Crystals of space group P3m1: Poisson's ratio, lattice parameter a and density

The entries in the table are the Poisson's ratio, lattice parameter a and density of 10 crystals of space group P3m1, computed with LDA in CP2K 2026.2.

```
crystal,Poisson's ratio,a (Å),density (g/cm³)
AlIn2P3,0.286,4.032,4.2
GaInP2,0.272,3.959,4.6
Zn2CdSe3,0.332,4.044,5.6
Zn2HgSeS2,0.343,3.930,6.1
CdHgTeS,0.373,4.334,6.8
Si3Sn,0.243,3.975,3.7
AlIn2Sb3,0.281,4.484,5.4
AlIn2Bi3,0.300,4.609,7.1
In3AsP2,0.294,4.177,5.2
AlIn2As3,0.285,4.177,5.2
```

The highest Poisson's ratio in the table belongs to CdHgTeS (0.373), the lowest to Si3Sn (0.243). Crystals with a higher Poisson's ratio tend to have a higher density as well, although the trend is not without exceptions. The trend does not hold for AlIn2P3 and AlIn2Sb3. With 0.286, AlIn2P3 has the higher Poisson's ratio (against 0.281 for AlIn2Sb3), but its density is lower: 4.2 g/cm³ against 5.4 g/cm³. One more exception involves Zn2HgSeS2 and AlIn2Bi3. If we compare the two, the Poisson's ratio of Zn2HgSeS2 is higher, 0.343 against 0.300. Its density, however, is lower: 6.1 g/cm³ for Zn2HgSeS2 and 7.1 g/cm³ for AlIn2Bi3. Averaged over the 6 crystals that contain indium, the Poisson's ratio is 0.286. For the remaining crystals the mean is 0.323. With LDA, calculated volumes usually come out slightly too small, and the densities correspondingly slightly too high.